## Table: density of states near the Fermi level, mean nearest-neighbour distance, work function and net spin moment per atom for films with (001) faces

The table below lists the density of states near the Fermi level, mean nearest-neighbour distance, work function and net spin moment per atom of 9 films with (001) faces, all calculated with PBE in SIESTA 5.4.2.

| crystal | crystal structure | film | DOS within 0.2 eV of the Fermi level (states/eV per atom) | mean nearest-neighbour distance (Å) | work function (eV) | net moment per atom (μB) |
|---|---|---|---|---|---|---|
| Co2Pd3(001) | – | 10 Å, Co at the surface | 1.3 | 2.590 | 3.90 | 1.00 |
| AlCo2Ru2(001) | – | 7 Å, Co at the surface | 1.5 | 2.533 | 3.70 | 1.19 |
| CoCu2(001) | I4/mmm | 16.5 Å | 0.8 | 2.494 | 4.48 | 0.56 |
| Mn2Fe5Ni7(001) | – | 9 Å, Mn at the surface | 1.0 | 2.460 | 3.62 | 1.89 |
| Ni(001) | fcc | 10.5 Å | 1.7 | 2.456 | 4.44 | 0.69 |
| CoNi2CuRu(001) | – | 12 Å, Ru at the surface | 1.3 | 2.454 | 4.60 | 0.58 |
| Co2Ni2Cu(001) | – | 12 Å, Co at the surface | 1.2 | 2.429 | 4.06 | 0.95 |
| FeNi(001) | – | 9 Å, Fe at the surface | 1.0 | 2.421 | 3.88 | 1.75 |
| VO2(001) | P4_2/mnm | 5.7 Å | 0.5 | 1.785 | 4.78 | 0.33 |

On the whole, the work function and the net spin moment per atom move in opposite directions: a larger work function tends to come with a smaller net spin moment per atom. CoNi2CuRu(001) and CoCu2(001) do not follow this. The work function of CoNi2CuRu(001) is larger (4.60 eV versus 4.48 eV), but its net spin moment per atom of 0.58 μB is larger than the 0.56 μB of CoCu2(001).